Listed here are 17 point defects in crystals that contain barium together with their distance to the site's neighbours and change in volume per atom, which were computed with PBE using VASP 6.6.1.

| crystal | crystal structure | defect | mean distance to neighbours (Å) | change in volume (%) |
|---|---|---|---|---|
| Ba3Zn3P2TeO14 | P321 | Ge-doped, cell of 46 atoms | 1.78 | 1.05 |
| BaSrRu2O6 | Imm2 | 16.7% N | 1.81 | -0.75 |
| Ba2LaAg3O7 | Pmmm | 14.3% N | 2.00 | 0.28 |
| Ba2CaIrO6 | Fm-3m | Pd-doped, cell of 40 atoms | 2.01 | -0.04 |
| Ba2MgWO6 | Fm-3m | Ta-doped, cell of 40 atoms | 2.01 | 0.84 |
| Ba2SrPbO | P4/mmm | 25% Zr, +3.6% biaxial strain in the (001) plane | 2.07 | -1.86 |
| Ba3Ta2CdO9 | P-3m1 | Hf-doped, cell of 30 atoms | 2.09 | 0.99 |
| Ba2LaTaCu2O8 | P4/mmm | F-doped, cell of 28 atoms | 2.14 | 3.11 |
| Ba2ZrSnO6 | P4/mmm | Bi-doped, cell of 40 atoms | 2.21 | 2.30 |
| BaSrTi2O6 | R3m | 8.33% F | 2.23 | -0.26 |
| BaPbO3 | Imma | 8.33% N | 2.26 | 1.32 |
| BaCuP | P6_3/mmc | 25% Zn | 2.43 | 1.57 |
| Ba2AgSi3 | Fddd | Ga-doped, cell of 24 atoms | 2.51 | 0.87 |
| BaO | rock salt | Ca-doped, cell of 32 atoms | 2.61 | -2.15 |
| Ba2LiOsO6 | Fm-3m | 25% Sr | 2.85 | -2.37 |
| Ba2TiNbO6 | P4/mmm | 16.7% Cl | 2.92 | 21.17 |
| BaPbSeS | R3m | Ca-doped, cell of 28 atoms | 3.00 | -1.60 |

Across these entries, the change in volume per atom does not follow the distance to the site's neighbours in any recognizable way.